Listed below are 6 crystals that contain zirconium with their heat capacity at 300 K, Grüneisen parameter, volume per atom and longitudinal speed of sound. These are calculated values, obtained with PBEsol in Quantum ESPRESSO 7.5.

<table>
<tr><th>crystal</th><th>isobaric heat capacity at 300 K (J/(K·mol of atoms))</th><th>Grüneisen parameter at 300 K</th><th>volume per atom (Å³)</th><th>longitudinal speed of sound (km/s)</th></tr>
<tr><td>ZrW2 (cubic Laves)</td><td>24.15</td><td>1.4</td><td>18.121</td><td>4.992</td></tr>
<tr><td>ZrP (rock salt)</td><td>22.76</td><td>1.8</td><td>17.911</td><td>6.780</td></tr>
<tr><td>ZrInN2 (P4/mmm)</td><td>21.66</td><td>2.0</td><td>12.434</td><td>6.289</td></tr>
<tr><td>Zr2CN (R-3m)</td><td>19.53</td><td>1.7</td><td>12.272</td><td>8.379</td></tr>
<tr><td>ZrNbC2 (P4/mmm)</td><td>18.95</td><td>1.8</td><td>11.781</td><td>8.593</td></tr>
<tr><td>ZrTaC2 (P4/mmm)</td><td>18.86</td><td>1.8</td><td>11.719</td><td>7.386</td></tr>
</table>

Every crystal holds the same place in the ranking by volume per atom as in the ranking by heat capacity at 300 K. The largest volume per atom belongs to ZrW2 (18.121 Å³), and the smallest volume per atom to ZrTaC2 (11.719 Å³). Averaged over the 3 crystals that contain carbon, the volume per atom is 11.924 Å³. For the remaining crystals it is 16.155 Å³.